## Crystals that contain gallium: band gap, volume per atom and density

We calculated the band gap, volume per atom and density of 10 crystals that contain gallium with LDA, using CP2K, and collected the results in the table below.

| crystal | band gap (eV) | volume per atom (Å³) | density (g/cm³) |
|---|---|---|---|
| AlGa2BP4 (R3m) | 0.9 | 17.658 | 3.5 |
| Al3GaSbAs3 (R3m) | 0.3 | 23.755 | 4.3 |
| Al2GaSb2P (Cm) | 0.7 | 25.100 | 4.4 |
| AlGaBN3 (P3m1) | 2.8 | 9.061 | 4.6 |
| Al2GaInSbAs3 (Pm) | 0.0 | 25.011 | 4.9 |
| Al2Ga3As3N2 (R3m) | 0.0 | 17.062 | 5.0 |
| Ga2B3SbAs6 (P3m1) | 0.0 | 16.794 | 6.1 |
| AlGa3In4N8 (Pm) | 0.6 | 13.038 | 6.4 |
| GaInSbN (P4/mmm) | 0.0 | 17.936 | 7.4 |
| GaNi5P (P4/mmm) | 0.0 | 10.862 | 8.6 |

On the whole, the density goes down as the band gap goes up: where the band gap is larger, the density is mostly lower. One exception is AlGa3In4N8 compared with Al2GaInSbAs3: AlGa3In4N8 has the larger band gap of the two (0.6 eV against 0.0 eV), yet its density is higher (6.4 g/cm³ against 4.9 g/cm³). The same happens with AlGaBN3 and Al3GaSbAs3. The band gap of AlGaBN3, at 2.8 eV, is larger than the 0.3 eV of Al3GaSbAs3, but the density of AlGaBN3 is higher, at 4.6 g/cm³ against 4.3 g/cm³. The 3 crystals that contain boron have a mean band gap of 1.2 eV, compared with 0.2 eV for the others.